Crystals that contain sulfur: densities of states near the Fermi level

For 12 crystals that contain sulfur, the table gives densities of states near the Fermi level. The values come from MS2 calculations run in GPAW. The crystal structures were relaxed beforehand with PBE+D3(BJ). The mean atomic mass is not a calculated result. It follows from the formula.

\begin{tabular}{lrrr}
\hline
crystal & structure & DOS within 0.2 eV of the Fermi level (states/eV per atom) & mean atomic mass (u) \\
\hline
NbInS4 & P-6m2 & 0.934 & 55.99 \\
NbWS4 & P-6m2 & 0.417 & 67.50 \\
Nb2SeS3 & P3m1 & 0.860 & 60.16 \\
NbReS4 & P-6m2 & 0.703 & 67.89 \\
NbS2 & P6\_3/mmc & 0.853 & 52.34 \\
NbSeS & R3m & 0.865 & 67.98 \\
ReMoS4 & P-6m2 & 0.560 & 68.40 \\
ReWTe2S2 & P-6m2 & 0.384 & 114.89 \\
NbTeS & R3m & 0.930 & 84.19 \\
HfTaSnS6 & P3m1 & 0.248 & 74.50 \\
TiSnSe2S2 & P2/m & 0.188 & 64.77 \\
TiSeS & P3m1 & 0.181 & 52.97 \\
\hline
\end{tabular}

Of all entries, NbInS4 has the highest density of states near the Fermi level (0.934 states/eV per atom) and TiSeS the lowest (0.181 states/eV per atom). No clear trend links density of states near the Fermi level to mean atomic mass in this set. The density of states near the Fermi level barely separates NbInS4 (0.934 states/eV per atom) from NbTeS (0.930 states/eV per atom), whereas the mean atomic mass does: 55.99 u against 84.19 u.